# Elastic constant C13, lattice parameter a and elastic constant C44 of crystals of space group P3m1 that contain tellurium: calculated values

We calculated the elastic constant C13, lattice parameter a and elastic constant C44 of 11 crystals of space group P3m1 that contain tellurium with SevenNet-l3i5, using SevenNet, and collected the results in the table below.

```
crystal     C13 (GPa)   a (Å)  C44 (GPa)
Zn6TeS5          41.4  3.9280       16.9
MnZnTeO          33.4  4.0094       12.7
Zn4TeSe3         32.5  4.1375       16.0
Zn5HgTe6         25.2  4.4248       15.1
Cd4TeSe3         27.9  4.4642       11.0
MgZnTe2          23.6  4.4806       12.7
Hg4TeSe3         27.4  4.5077        9.6
Mg2HgTe2Se       22.1  4.5309       12.1
MgZnCd2Te4       23.6  4.5842       11.2
ZnCd2HgTe4       23.0  4.6104       11.3
BaTiTe3          32.5  4.8443        1.5
```

The lattice parameter a tended to fall as the elastic constant C44 rose. The comparison of Mg2HgTe2Se with Cd4TeSe3 ran counter to this: an elastic constant C44 of 12.1 GPa against 11.0 GPa came with a lattice parameter a of 4.5309 Å against 4.4642 Å, so the lattice parameter a of Mg2HgTe2Se was larger. Replacing one element by the next heavier member of its group increased the lattice parameter a at each step: Zn4TeSe3 4.1375 Å, Cd4TeSe3 4.4642 Å, Hg4TeSe3 4.5077 Å. The mean lattice parameter a was 4.3107 Å among the 7 crystals that contain zinc and 4.5868 Å among the others. The lattice parameter a ranged from 3.9280 Å for Zn6TeS5 to 4.8443 Å for BaTiTe3.